This table holds calculated maximum zone-centre phonon frequency without LO shift, mean nearest-neighbour distance and minimum optical phonon frequency for 19 crystals that contain phosphorus. The method is MACE-MPA-0, and the program is MACE 0.3.16.

```
crystal,"max. phonon at Γ, no LO shift (cm⁻¹)",mean nearest-neighbour distance (Å),min. optical phonon at Γ (cm⁻¹)
Al3PN2 (P3m1),707.0,1.97,122.8
Al8P7N (R3m),673.9,2.29,48.5
Be2SiSnP4 (I-4),546.6,2.23,131.1
AlGa3P2N2 (Cmm2),445.3,2.09,109.8
Al12BiSb4AsP6 (Cm),414.7,2.45,64.3
AlGaSbP3 (Imm2),402.1,2.43,45.7
SrPI (I4mm),401.5,2.73,45.4
Al6As5P (P3m1),394.4,2.46,45.5
Al2Ga6As7P (P3m1),392.3,2.47,29.4
Li2AuP (P6_3/mmc),386.9,2.53,-26.0
CaMgZr2P4 (P4/mmm),368.6,2.68,64.7
Hf3P2S3 (P-62m),365.9,2.55,74.7
Fe2CuAuP2 (P-4m2),306.1,2.30,-100.7
FeMoSbP (P3m1),303.7,2.42,115.5
In7As6P (R3m),301.2,2.66,23.5
ZrHfCoP (P2_1/m),297.3,2.49,87.2
NaMg4As2P (P4/mmm),291.2,2.76,-36.8
TaNbWP3 (P3m1),288.0,2.47,87.9
SrCd2SbP (P3m1),193.3,2.86,60.2
```

As mean nearest-neighbour distance rises, maximum zone-centre phonon frequency without LO shift mostly falls. SrPI and FeMoSbP break the pattern. The mean nearest-neighbour distance of SrPI is larger (2.73 Å against 2.42 Å), but its maximum zone-centre phonon frequency without LO shift is higher (401.5 cm⁻¹ against 303.7 cm⁻¹). The table gives imaginary frequencies with a minus sign. Their presence means that the structure is not stable in this form.